This section looks at 11 films with (11-20) faces. For each of them, the surface energy and ionisation energy were calculated with PBEsol, using VASP 6.6.1.

| crystal | crystal structure | film | surface energy (J/m²) | ionisation energy (eV) |
|---|---|---|---|---|
| CuScO2(11-20) | P6_3/mmc | 6.4 Å | 1.05 | 4.4 |
| CaCuSb(11-20) | P6_3/mmc | 4.4 Å | 0.92 | 4.1 |
| CaLi4MgSi2(11-20) | R3m | 4.5 Å | 0.71 | 3.1 |
| Al3In2AsP4(11-20) | R3m | 4.0 Å | 0.65 | 5.7 |
| RbGdS2(11-20) | R-3m | 8.1 Å | 0.63 | 4.4 |
| GaIn4SbAs4(11-20) | R3m | 6.5 Å | 0.57 | 4.9 |
| In3SbAsP(11-20) | P3m1 | 6.5 Å | 0.52 | 4.9 |
| MgCdS2(11-20) | R3m | 4.1 Å | 0.45 | 6.4 |
| Zn3Cd2SeS4(11-20) | R3m | 4.0 Å | 0.34 | 6.0 |
| Cd4Te2SeS(11-20) | R3m | 6.6 Å | 0.29 | 5.5 |
| HgCdSe2(11-20) | P3m1 | 8.7 Å | 0.23 | 5.6 |

As a rough trend, the ionisation energy is lower for crystals whose surface energy is higher. Al3In2AsP4(11-20) and In3SbAsP(11-20) go against this tendency. Al3In2AsP4(11-20) has the higher surface energy of the two (0.65 J/m² against 0.52 J/m²), but its ionisation energy (5.7 eV) is higher than that of In3SbAsP(11-20) (4.9 eV). Among these crystals, the surface energy is highest for CuScO2(11-20) (1.05 J/m²) and lowest for HgCdSe2(11-20) (0.23 J/m²). The 3 crystals that contain selenium have a mean surface energy of 0.29 J/m², while the others have a mean surface energy of 0.69 J/m².